Point defects in crystals that contain phosphorus: calculated change in volume per atom and substitution energy

Using UPET 0.3.1, we computed the change in volume per atom and substitution energy of 16 point defects in crystals that contain phosphorus at the PET-OMat-S level. The results are listed in the table.

| crystal | crystal structure | defect | change in volume (%) | substitution energy (eV) |
|---|---|---|---|---|
| Cu3PSe4 | Pmn2_1 | Si-doped, cell of 32 atoms | 0.04 | -1.243 |
| ZnSnP2 | I-42d | Er-doped, cell of 32 atoms | 1.17 | -0.977 |
| CdGeP2 | I-42d | Se-doped, cell of 32 atoms | 1.37 | -0.106 |
| In6AsP5 | C222 | Mg-doped, cell of 24 atoms | -0.47 | -0.093 |
| Hf4BiAsP2 | P-6m2 | Ti-doped, cell of 32 atoms | -0.69 | 0.069 |
| CaP | P-62m | As-doped, cell of 72 atoms | 0.28 | 0.111 |
| Au2PbP2 | Cmcm | Cd-doped, cell of 30 atoms | 0.87 | 0.638 |
| AlIn2As2P | P3m1 | Cd-doped, cell of 24 atoms | -0.14 | 0.658 |
| AlIn3PN3 | P3m1 | Sn-doped, cell of 32 atoms | 0.27 | 0.682 |
| AlGa2InP4 | P-42m | Si-doped, cell of 32 atoms | -0.68 | 0.753 |
| GaIn2SbP2 | P3m1 | Pb-doped, cell of 24 atoms | 3.53 | 0.939 |
| Al2AsP | P-4m2 | Zn-doped, cell of 32 atoms | 0.14 | 1.057 |
| Ga5As4P | Imm2 | Si-doped, cell of 30 atoms | -0.36 | 1.079 |
| AlInSbP | Pmm2 | Si-doped, cell of 32 atoms | 0.43 | 1.220 |
| Y2PF3 | Cmmm | Si-doped, cell of 24 atoms | 1.99 | 2.530 |
| ScPO4 | I-4 | Zn-doped, cell of 24 atoms | -1.00 | 7.237 |

Of all entries, the change in volume per atom is largest for Pb-doped GaIn2SbP2, at 3.53 %, and smallest for Zn-doped ScPO4, at -1.00 %. No systematic correlation between the change in volume per atom and the substitution energy is apparent in these data. The defects are neutral, and their energies refer to atoms exchanged with the pure elements.